Estimated Vickers hardness, Debye temperature and volume per atom of crystals of space group Cm that contain phosphorus

For 12 crystals of space group Cm that contain phosphorus, the estimated Vickers hardness, Debye temperature and volume per atom were calculated with GFN1-xTB in tblite 0.8.0. The results are listed in the table below.

\begin{tabular}{lrrr}
\hline
crystal & estimated Vickers hardness (GPa) & elastic Debye temperature (K) & volume per atom (Å³) \\
\hline
Al5GaAs4P2 & 5 & 353 & 21.759 \\
Al3Ga3As4P2 & 5 & 333 & 22.408 \\
B3AsP2 & 20 & 845 & 12.343 \\
Al5As4P & 5 & 346 & 21.577 \\
In2AsP & 3 & 214 & 27.252 \\
AlInP2 & 5 & 338 & 23.742 \\
Ga5InP6 & 6 & 359 & 22.910 \\
Al4In4P7N & 4 & 332 & 22.617 \\
Ga2AsP & 5 & 319 & 23.176 \\
Al3Ga3As5P & 5 & 314 & 22.574 \\
In4AsP3 & 3 & 238 & 26.918 \\
Al2AsP & 5 & 391 & 21.465 \\
\hline
\end{tabular}

Crystals with a higher Debye temperature tend to have a higher estimated Vickers hardness. The tendency does not hold for Al4In4P7N and Al3Ga3As5P. The Debye temperature of Al4In4P7N, 332 K, is higher than that of Al3Ga3As5P, 314 K, but its estimated Vickers hardness, 4 GPa, is lower than the 5 GPa of Al3Ga3As5P. The Debye temperature ranges from 214 K for In2AsP to 845 K for B3AsP2.